Crystals that contain nickel: density, formation energy and volume per atom

Below are 18 crystals that contain nickel with their density, formation energy and volume per atom. The values come from PBE calculations in VASP.

| crystal | density (g/cm³) | formation energy (eV/atom) | volume per atom (Å³) |
|---|---|---|---|
| NiAg2Ru (P4/mmm) | 10.3 | 0.48 | 15.1 |
| NiAgAu2 (F-43m) | 14.3 | 0.12 | 16.3 |
| NiPdW2 (Pmmm) | 15.2 | 0.11 | 14.5 |
| In2Ni2AgAu (P-6m2) | 10.5 | 0.08 | 17.1 |
| CoNi3Ag2Sn2 (Pm) | 9.5 | 0.05 | 15.1 |
| Ni3Rh5 (Cmm2) | 11.0 | 0.04 | 13.0 |
| FeNi5 (P-3m1) | 8.8 | -0.01 | 11.0 |
| CoNiGe4 (P4/nmm) | 7.3 | -0.16 | 15.5 |
| Ni7Sn4 (P-6m2) | 9.0 | -0.18 | 14.9 |
| Co2Ni2PtSi3 (Pm) | 8.6 | -0.31 | 12.4 |
| Ni3PdGe4 (P2_1/m) | 8.2 | -0.33 | 14.5 |
| AlNi4CuSe8 (F-43m) | 5.9 | -0.33 | 19.2 |
| NiSnSe (P2_13) | 7.5 | -0.34 | 19.0 |
| Ni3RuSi8 (Cmmm) | 5.0 | -0.36 | 13.8 |
| LiGa2Ni (Heusler) | 6.5 | -0.38 | 13.0 |
| Al2Ni7Si2 (P-6m2) | 6.6 | -0.48 | 11.9 |
| CaZrNi6Si4 (P6/mmm) | 6.0 | -0.61 | 13.6 |
| HfMnNi2O6 (R3) | 7.2 | -1.70 | 10.3 |

Crystals with a higher density mostly have a higher formation energy as well. HfMnNi2O6 and AlNi4CuSe8 go against this: HfMnNi2O6 has the higher density (7.2 g/cm³ against 5.9 g/cm³), yet its formation energy is lower (-1.70 eV/atom against -0.33 eV/atom). CoNiGe4 and HfMnNi2O6 have nearly the same density (7.3 g/cm³ and 7.2 g/cm³) but clearly different formation energies (-0.16 eV/atom and -1.70 eV/atom). The mean formation energy is 0.18 eV/atom over the 4 crystals that contain silver and -0.36 eV/atom over the remainder.